Maximum shift of a host atom and density of states near the Fermi level for a set of point defects in crystals that contain hafnium

The maximum shift of a host atom and density of states near the Fermi level given here for 10 point defects in crystals that contain hafnium were calculated, with rev-vdW-DF2 as the method and VASP as the code.

```
crystal     crystal structure                                                      defect  max. shift of a host atom (Å)  DOS within 0.4 eV of the Fermi level (states/eV per atom)
Hf3Te3Se2S               P3m1                          Se-on-S antisite, cell of 36 atoms                          0.045                                                      0.231
HfWTe2S2                P-6m2                                 S vacancy, cell of 23 atoms                          0.963                                                      0.352
HfNbTe4                 P-6m2                         Hf-on-Nb antisite, cell of 24 atoms                          0.123                                                      0.603
HfTaSe4                 P-3m1                                Hf vacancy, cell of 23 atoms                          0.035                                                      0.607
Hf2TiSe6                 C2/m                           Se interstitial, cell of 28 atoms                          1.204                                                      0.172
Hf2Te2SeS                P3m1                                 S vacancy, cell of 23 atoms                          0.052                                                      0.368
HfWSe2S2                 P3m1            S-on-Se antisite (next to 3 W), cell of 24 atoms                          0.032                                                      0.194
HfTeSe                   P3m1                                Hf vacancy, cell of 26 atoms                          0.122                                                      0.341
ZrHfTeSe3                P3m1                                Hf vacancy, cell of 23 atoms                          0.392                                                      0.323
HfTiSe2S2                  Pm  Se-on-S antisite (next to 2 Hf and 1 Ti), cell of 24 atoms                          0.033                                                      0.235
```

In this table, the maximum shift of a host atom and the density of states near the Fermi level show no clear relation.